**Mean nearest-neighbour distance, surface energy and band gap of films that contain lithium**

Calculations with r2SCAN+D3(BJ) in the unnamed code provide the mean nearest-neighbour distance, surface energy and band gap of the 12 films that contain lithium compiled below.

| crystal | crystal structure | film | mean nearest-neighbour distance (Å) | surface energy (J/m²) | band gap (eV) |
|---|---|---|---|---|---|
| Li2SnF6(10-10) | P-31m | 17.5 Å | 1.9570 | 0.5 | 6.40 |
| Li5NCl2(11-20) | R-3m | 5.4 Å | 2.0904 | 0.7 | 1.93 |
| LiSbO3(11-20) | R-3 | 10.4 Å | 1.9547 | 1.7 | 2.83 |
| LiNbO3(10-11) | R-3 | 8.7 Å | 1.8753 | 1.1 | 4.10 |
| LiCuS(11-20) | P6_3/mmc | 5.8 Å | 2.2565 | 0.9 | 2.19 |
| LiAg(110) | CsCl type | 8.9 Å | 2.6863 | 1.0 | 0.00 |
| LiZrTa(10-10) | P6_3/mmc | 16.5 Å | 2.6361 | 1.6 | 0.00 |
| Li9Bi2Sb(001) | Immm | 7.0 Å | 2.7186 | 0.8 | 0.81 |
| Li2Mg(100) | Cmcm | 12.2 Å | 2.8480 | 0.8 | 0.00 |
| LiTaO3(11-20) | R3c | 10.3 Å | 1.8863 | 1.7 | 4.02 |
| LiAl(110) | Fd-3m | 11.2 Å | 2.6923 | 1.0 | 0.00 |
| LiZnP(110) | half-Heusler | 18.3 Å | 2.4251 | 0.9 | 1.40 |

Across the table, band gap and mean nearest-neighbour distance tend to run in opposite directions: crystals with a larger band gap mostly have a smaller mean nearest-neighbour distance. Li9Bi2Sb(001) and LiZrTa(10-10) depart from this tendency. Li9Bi2Sb(001) has the larger band gap (0.81 eV against 0.00 eV), yet its mean nearest-neighbour distance (2.7186 Å) is larger than that of LiZrTa(10-10) (2.6361 Å). Averaged over the 3 crystals that contain oxygen, the band gap is 3.65 eV. For the remaining crystals, the mean is 1.41 eV.